**Point defects in crystals that contain oxygen: density of states near the Fermi level and maximum atomic spin moment**

Each row of the table is one of 6 point defects in crystals that contain oxygen. The columns give the density of states near the Fermi level and maximum atomic spin moment from revPBE calculations. SIESTA was used for all of them. These calculations use structures that were relaxed with PBEsol.

| crystal | crystal structure | defect | DOS within 0.4 eV of the Fermi level (states/eV per atom) | max. spin moment of an atom (μB) |
|---|---|---|---|---|
| Sr3Fe2CuO6 | P4/mmm | O interstitial, cell of 49 atoms | 0.34 | 3.434 |
| Cr2FeO4 | spinel | Li interstitial, cell of 29 atoms | 0.23 | 3.276 |
| CoO | R-3m | Cr-doped, cell of 28 atoms | 0.81 | 2.667 |
| CrO2 | P4_2/mnm | In-doped, cell of 24 atoms | 0.34 | 2.083 |
| Sr3ZrTiRuO9 | P3m1 | 11.1% La | 0.21 | 1.162 |
| TiV3O8 | Cmmm | Ti-on-V antisite (site 1 of 2), cell of 24 atoms | 0.37 | 1.044 |

The range of the maximum atomic spin moment runs from 1.044 μB for the Ti-on-V antisite in TiV3O8 to 3.434 μB for the O interstitial in Sr3Fe2CuO6. Compare the maximum atomic spin moment with the density of states near the Fermi level. No clear pattern connects the two in this table.